## Table of calculated distance to the site's neighbours, maximum gap near the Fermi level and change in volume per atom: point defects in crystals that contain cadmium

For 9 point defects in crystals that contain cadmium, the distance to the site's neighbours, maximum gap near the Fermi level and change in volume per atom were calculated with LDA using the unnamed code, and the results are given in the table.

| crystal | crystal structure | defect | mean distance to neighbours (Å) | max. gap near the Fermi level (eV) | change in volume (%) |
|---|---|---|---|---|---|
| ScInCdO4 | R3m | Ge-doped, cell of 28 atoms | 1.983 | 1.1 | −1.706 |
| Be2Cd2HgTe5 | R3m | As-doped, cell of 30 atoms | 2.517 | 0.4 | −2.018 |
| Cd2SnO4 | Pbam | Ge-doped, cell of 28 atoms | 1.935 | 0.6 | −2.279 |
| Mg2ZnCd2HgTe6 | C2 | 16.7% In | 2.835 | 0.8 | 1.010 |
| ZnCdSe2 | P3m1 | As-doped, cell of 36 atoms | 2.415 | 0.6 | −0.349 |
| Mg6CdO7 | R-3m | 14.3% Cl | 2.726 | 1.1 | 21.589 |
| Zn3BeCd4Te8 | Pm | Ga-doped, cell of 32 atoms | 2.727 | 0.4 | 1.077 |
| Mg5CdTe6 | C2 | Sb-doped, cell of 36 atoms | 3.013 | 0.4 | 1.182 |
| Zn5CdO6 | P3m1 | 5% Mg | 1.954 | 0.3 | 0.050 |

The largest change in volume per atom in the table is found for Mg6CdO7 with 14.3% Cl (21.589 %), and the smallest change in volume per atom for Ge-doped Cd2SnO4 (−2.279 %). Crystals with a larger change in volume per atom tend to have a larger distance to the site's neighbours as well. One deviation is seen for Zn5CdO6 with 5% Mg compared with As-doped Be2Cd2HgTe5: the change in volume per atom is larger for Zn5CdO6 with 5% Mg (0.050 %) than for As-doped Be2Cd2HgTe5 (−2.018 %), whereas the distance to the site's neighbours of Zn5CdO6 with 5% Mg (1.954 Å) is smaller than that of As-doped Be2Cd2HgTe5 (2.517 Å). The tendency is also broken by Mg6CdO7 with 14.3% Cl and Mg2ZnCd2HgTe6 with 16.7% In. The change in volume per atom of Mg6CdO7 with 14.3% Cl (21.589 %) is larger than that of Mg2ZnCd2HgTe6 with 16.7% In (1.010 %), but the distance to the site's neighbours of Mg6CdO7 with 14.3% Cl (2.726 Å) is smaller than the 2.835 Å reported for Mg2ZnCd2HgTe6 with 16.7% In. Averaged over the 3 crystals that contain magnesium, the change in volume per atom is 7.927 %. For the other crystals, the average is −0.871 %.